Crystals that contain aluminium: effective hole mass, effective electron mass and minimum direct gap

In this example, 14 crystals that contain aluminium are compared. Their effective hole mass, effective electron mass and minimum direct gap were calculated with mBJ, using VASP. The crystal structures used here had been relaxed beforehand with a different method, r2SCAN. No calculation is needed for the mean atomic mass, since it follows from the formula of each crystal.

| crystal | structure | hole mass (mₑ) | electron mass (mₑ) | mean atomic mass (u) | minimum direct gap (eV) |
|---|---|---|---|---|---|
| KAlSiO4 | P6_3 | 2.51 | 0.557 | 23 | 7.649 |
| BaZrAl2O6 | P2_1/c | 1.80 | 1.299 | 38 | 5.340 |
| ScAlO3 | Imma | 1.64 | 2.101 | 24 | 4.680 |
| AlInO3 | R3c | 3.02 | 0.366 | 38 | 4.272 |
| CaAlAsO | P6_3mc | 0.40 | 0.347 | 39 | 3.581 |
| Zn6Al3GaO12 | Cm | 1.81 | 0.389 | 33 | 3.146 |
| AlAs | zinc blende | 0.31 | 0.355 | 51 | 2.897 |
| LiAl3As2Se2 | P-4m2 | 0.58 | 0.413 | 49 | 2.664 |
| AlIn2N3 | Immm | 0.62 | 0.188 | 50 | 2.514 |
| Sc2AlGa2N5 | C2/m | 0.70 | 0.612 | 33 | 2.428 |
| YScAlN3 | P3m1 | 0.50 | 0.388 | 34 | 2.373 |
| SrTiAl2O6 | R32 | 1.54 | 1.494 | 29 | 2.330 |
| Al3Ga3In2N8 | Pm | 0.83 | 0.279 | 39 | 2.037 |
| AlGa2As3 | Cm | 0.22 | 0.117 | 65 | 1.722 |

As a rule, crystals with a higher mean atomic mass are seen to have a smaller effective electron mass, although there are exceptions. An exception to this tendency is formed by BaZrAl2O6 and Zn6Al3GaO12. The mean atomic mass of BaZrAl2O6 is higher (38 u against 33 u), yet its effective electron mass (1.299 mₑ) is larger than that of Zn6Al3GaO12 (0.389 mₑ).

If only the 7 crystals that contain oxygen are considered, a mean effective electron mass of 0.936 mₑ is obtained, compared with 0.336 mₑ for the remaining crystals. The effective electron mass ranges from 0.117 mₑ for AlGa2As3 to 2.101 mₑ for ScAlO3.